Using SevenNet-l3i5 calculations run in SevenNet, the distance to the site's neighbours and change in volume per atom were determined for 19 gallium-doped crystals that contain germanium. The results are shown below.

```
crystal	crystal structure	defect	mean distance to neighbours (Å)	change in volume (%)
PtGe	Pnma	Ga-doped, cell of 32 atoms	2.6298	-0.12
SiGe2	P3m1	Ga-doped, +4.5% biaxial strain in the (0001) plane, cell of 24 atoms	2.5183	0.30
Si2Ge3Sn	Cm	Ga-doped, cell of 36 atoms	2.5130	0.39
SiGe11	P3m1	Ga-doped, cell of 48 atoms	2.4968	0.36
Si4Ge5Sn	I-4	Ga-doped, cell of 30 atoms	2.4901	0.64
SiGe	P3m1	Ga-doped, cell of 32 atoms	2.4624	0.78
Si7Ge5	P3m1	Ga-doped, cell of 36 atoms	2.4585	0.70
Si3Ge	P3m1	Ga-doped, cell of 36 atoms	2.4289	0.31
Ge2TeS	Pm	Ga-doped, cell of 32 atoms	2.4272	-1.07
Cu2HgGeS4	Pmn2_1	Ga-doped, cell of 32 atoms	2.3764	-1.60
Ag2GeS3	Cmc2_1	Ga-doped, cell of 36 atoms	2.3163	-0.21
MgCoGeO4	Imma	Ga-doped, cell of 28 atoms	2.0218	-0.55
SiGeSn2O8	Cmmm	Ga-doped, cell of 48 atoms	2.0129	0.07
GeSn3O8	P2/m	Ga-doped, cell of 24 atoms	2.0126	-1.87
ZnGeO3	Pnma	Ga-doped, cell of 40 atoms	1.9970	0.45
HfGe5N8	I-4	Ga-doped, cell of 28 atoms	1.9830	0.75
Li4GeS3O	Cmc2_1	Ga-doped, cell of 36 atoms	1.8913	0.27
Si2GeN4	Pm	Ga-doped, cell of 28 atoms	1.8838	1.29
CaTiGeO5	C2/c	Ga-doped, cell of 32 atoms	1.8452	0.65
```

Within this set, the change in volume per atom of a crystal gives little indication of its distance to the site's neighbours. For the 4 crystals that contain sulfur, the change in volume per atom averages −0.65 %. The remaining entries average 0.28 %.